The mean nearest-neighbour distance, minimum direct gap, formation energy and density shown here for 12 crystals that contain selenium come from LDA calculations run in VASP.

| crystal | structure | mean nearest-neighbour distance (Å) | minimum direct gap (eV) | formation energy (eV/atom) | density (g/cm³) |
|---|---|---|---|---|---|
| Cd3Te2Se | I-4m2 | 2.70 | 0.4 | −0.4064 | 5.97 |
| ZnCd2Se3 | Cc | 2.48 | 0.6 | −0.5738 | 5.77 |
| ZnCdSe2 | R3m | 2.46 | 0.6 | −0.5741 | 5.71 |
| ZnHgSeS | R3m | 2.38 | 0.1 | −0.4687 | 6.75 |
| Na2Cu2TeSe | P4mm | 2.68 | 0.2 | −0.5218 | 5.42 |
| Sn3Se2S4 | P3m1 | 2.60 | 1.0 | −0.4421 | 5.22 |
| Na2Bi2Se3S | Imm2 | 2.84 | 0.7 | −0.7246 | 6.24 |
| Cs2CdSe2O6 | R-3m | 2.01 | 4.0 | −1.5627 | 5.45 |
| Cd6TeSe2S3 | Cm | 2.54 | 0.2 | −0.5514 | 5.51 |
| In2Au2Se3S | C2 | 2.45 | 0.7 | −0.2920 | 7.65 |
| Na2Se | antifluorite | 2.88 | 2.0 | −1.0744 | 2.83 |
| ZnAl2Se2S2 | Cmm2 | 2.31 | 2.2 | −0.9464 | 3.83 |

Mean nearest-neighbour distance ranges from 2.01 Å for Cs2CdSe2O6 to 2.88 Å for Na2Se. In these data, minimum direct gap and mean nearest-neighbour distance do not appear to be related in any clear way. LDA usually gives volumes slightly smaller than measured, and so densities slightly too high.